Calculated change in volume per atom, distance to the site's neighbours, density of states near the Fermi level and maximum atomic spin moment of point defects in crystals that contain niobium

Listed below are 9 point defects in crystals that contain niobium, each with its change in volume per atom, distance to the site's neighbours, density of states near the Fermi level and maximum atomic spin moment as calculated with PBEsol in VASP 6.6.1.

| crystal | crystal structure | defect | change in volume (%) | mean distance to neighbours (Å) | DOS within 0.4 eV of the Fermi level (states/eV per atom) | max. spin moment of an atom (μB) |
|---|---|---|---|---|---|---|
| Ba2NbFeO6 | P4/mmm | 16.7% N | -2.29 | 2.0152 | 0.309 | 2.83 |
| NbCrO4 | I-4m2 | 12.5% N | -0.56 | 1.9215 | 0.358 | 2.41 |
| NbVO4 | P-42_1m | 6.25% H | 0.62 | 2.0973 | 0.389 | 1.81 |
| Nb4MnC2S4 | P2/m | 12.5% Br | 6.86 | 2.7164 | 0.396 | 3.67 |
| TaNbAl12Mo2 | Pmmm | 8.33% Ni | -1.96 | 2.7297 | 0.425 | 0.19 |
| NbCo6Mo | P-6m2 | Pt-doped, cell of 24 atoms | 2.27 | 2.5747 | 0.927 | 0.32 |
| TiTa2NbCo8 | P3m1 | 12.5% Al | 2.60 | 2.3710 | 1.308 | 0.52 |
| TaNbCo4 | F-43m | Mn-doped, cell of 24 atoms | 0.49 | 2.3332 | 1.419 | 1.38 |
| NbCo4Mo | F-43m | Zr-doped, cell of 24 atoms | 1.04 | 2.8038 | 1.643 | 0.03 |

Across the table, the maximum atomic spin moment is largest for Nb4MnC2S4 with 12.5% Br (3.67 μB) and smallest for Zr-doped NbCo4Mo (0.03 μB). As a rule, the maximum atomic spin moment tends to be smaller where the density of states near the Fermi level is higher.

An exception appears with Mn-doped TaNbCo4 and TaNbAl12Mo2 with 8.33% Ni. Although Mn-doped TaNbCo4 has the higher density of states near the Fermi level (1.419 states/eV per atom against 0.425 states/eV per atom), its maximum atomic spin moment of 1.38 μB is larger than the 0.19 μB of TaNbAl12Mo2 with 8.33% Ni. NbVO4 with 6.25% H and Nb4MnC2S4 with 12.5% Br have nearly the same density of states near the Fermi level (0.389 states/eV per atom and 0.396 states/eV per atom) but clearly different maximum atomic spin moments (1.81 μB and 3.67 μB).